I calculated the density of states near the Fermi level and mean nearest-neighbour distance of 15 crystals that contain chromium with PBEsol, using Quantum ESPRESSO, and the values are collected below.

```
crystal            DOS within 0.2 eV of the Fermi level (states/eV per atom)  mean nearest-neighbour distance (Å)
La2VCrO6 (R-3)                                                          0.62                               2.0530
Cr3Pt (Pm-3n)                                                           1.47                               2.3750
NbCr2MoN4 (P3m1)                                                        0.49                               2.0710
CrRu2Si (Heusler)                                                       0.43                               2.5353
CrP (NiAs type)                                                         0.61                               2.2997
VCrN2 (Pmm2)                                                            0.49                               2.0154
HfNbCrN3 (P3m1)                                                         0.36                               2.1368
CrAlMo (I4mm)                                                           0.88                               2.5428
HfTiCrN3 (P3m1)                                                         0.37                               2.1111
CrMo2N3 (P-6m2)                                                         0.62                               2.0999
Cr4Sn2CN (P-3m1)                                                        0.85                               2.1813
Cr3Pt (P6_3/mmc)                                                        1.23                               2.4667
CrSi (P2_13)                                                            1.04                               2.2852
Li2CrSe2 (P-4m2)                                                        0.41                               2.5227
CrFeCo2N4 (Cm)                                                          0.70                               1.7849
```

In this table I see no clear relation between the density of states near the Fermi level and the mean nearest-neighbour distance.